Calculated mean nearest-neighbour distance, ionisation energy and surface energy of 8 films that contain magnesium (PBE, VASP 6.6.1).

| crystal | crystal structure | film | mean nearest-neighbour distance (Å) | ionisation energy (eV) | surface energy (J/m²) |
|---|---|---|---|---|---|
| CaMg2Sb2(0001) | P-3m1 | 22.7 Å | 2.9240 | 3.90 | 0.508 |
| MgZrN2(10-10) | R-3m | 4.7 Å | 2.0520 | 3.57 | 2.349 |
| MgZnO2(11-20) | R-3m | 6.1 Å | 2.0113 | 4.95 | 1.663 |
| Mg2TeS(010) | Cm | 8.7 Å | 2.5058 | 5.67 | 0.315 |
| Mg5Te2S3(100) | I-4m2 | 6.4 Å | 2.5194 | 5.18 | 0.441 |
| MgBeO2(11-20) | P3m1 | 7.6 Å | 1.6807 | 5.32 | 0.583 |
| Mg2ZnO3(010) | C2/m | 4.5 Å | 2.0343 | 4.92 | 1.866 |
| MgZnTe2(11-20) | P3m1 | 6.7 Å | 2.6687 | 5.60 | 0.249 |

Mg2TeS(010) has the highest ionisation energy (5.67 eV), MgZrN2(10-10) the lowest ionisation energy (3.57 eV). As the surface energy rises, the ionisation energy mostly falls. MgZnO2(11-20) is an exception: its surface energy is higher than that of CaMg2Sb2(0001) (1.663 J/m² against 0.508 J/m²), yet its ionisation energy is higher (4.95 eV against 3.90 eV). Averaged over the 3 crystals that contain tellurium, the ionisation energy is 5.48 eV. Over the others it is 4.53 eV.